### A look at work function and density of states near the Fermi level in films that contain silicon

What follows are the calculated work function and density of states near the Fermi level of 16 films that contain silicon. The method was rev-vdW-DF2, and the program was CP2K. These calculations start from structures relaxed with PBEsol.

```
crystal,crystal structure,film,work function (eV),DOS within 0.2 eV of the Fermi level (states/eV per atom)
BaSi2(11-20),–,"10 Å, Ba at the surface",3.273,0.31
PdPtSi2(010),P2_1/m,7.1 Å,4.993,0.37
PdSi(010),Pnma,5.2 Å,4.706,0.40
W2MoSi6(001),Fmmm,13.6 Å,4.601,0.40
Ba3Y2Si10(11-20),–,"10 Å, Y at the surface",4.539,0.44
MoSiGe(110),I4mm,11.5 Å,4.487,0.52
PtSi(001),Pnma,5.9 Å,4.897,0.53
WSi2(001),I4/mmm,7.8 Å,4.653,0.57
NbWSi2Ge2(010),Cm,8.2 Å,4.786,0.60
IrSi(100),Pnma,8.3 Å,5.251,0.63
ZrTiSi2(100),Pmn2_1,3.7 Å,4.224,0.74
Hf3Ta2NbSi4(100),–,"14 Å, Nb at the surface",4.541,0.75
Ti2Si3Ge(001),P2/c,4.3 Å,4.161,0.76
CoRuSiGe(110),P4mm,8.8 Å,4.942,0.89
TiSiGe(010),Fdd2,6.5 Å,4.251,0.99
TiSi(001),Pnma,5.0 Å,4.503,1.22
```

Knowing the work function of a crystal here says little about its density of states near the Fermi level. Of all the crystals here, IrSi(100) has the largest work function, at 5.251 eV. BaSi2(11-20) has the smallest, at 3.273 eV.